**Calculated density, density of states near the Fermi level, band gap and mean nearest-neighbour distance for crystals that contain chlorine**

The table below lists density, density of states near the Fermi level, band gap and mean nearest-neighbour distance for 8 crystals that contain chlorine. All values were calculated with r2SCAN+D3(BJ) in VASP.

```
crystal            density (g/cm³)  DOS within 0.2 eV of the Fermi level (states/eV per atom)  band gap (eV)  mean nearest-neighbour distance (Å)
YCl (CsCl type)                5.1                                                        0.3           0.00                                2.972
ScTaP2Cl2 (P-6m2)              5.2                                                        0.6           0.00                                2.602
TaBiP2Cl2 (P-6m2)              6.9                                                        0.5           0.00                                2.725
HgCl (CsCl type)               8.5                                                        0.9           0.00                                3.102
Cu2AsCl (P3m1)                 5.9                                                        0.4           0.00                                2.352
NbNCl (Pmn2_1)                 4.2                                                        0.3           0.00                                2.071
SiGeP2Cl2 (Pmm2)               2.7                                                        0.3           0.00                                2.250
NbAlAs2Cl2 (P2/m)              4.5                                                        0.4           0.00                                2.523
```

For mean nearest-neighbour distance, HgCl is at the top with 3.102 Å. NbNCl is at the bottom with 2.071 Å. Crystals with a larger mean nearest-neighbour distance mostly have a higher density as well. It is a tendency, not a strict rule. YCl and Cu2AsCl go against this. YCl has the larger mean nearest-neighbour distance, 2.972 Å against 2.352 Å. Yet its density is lower, 5.1 g/cm³ against 5.9 g/cm³.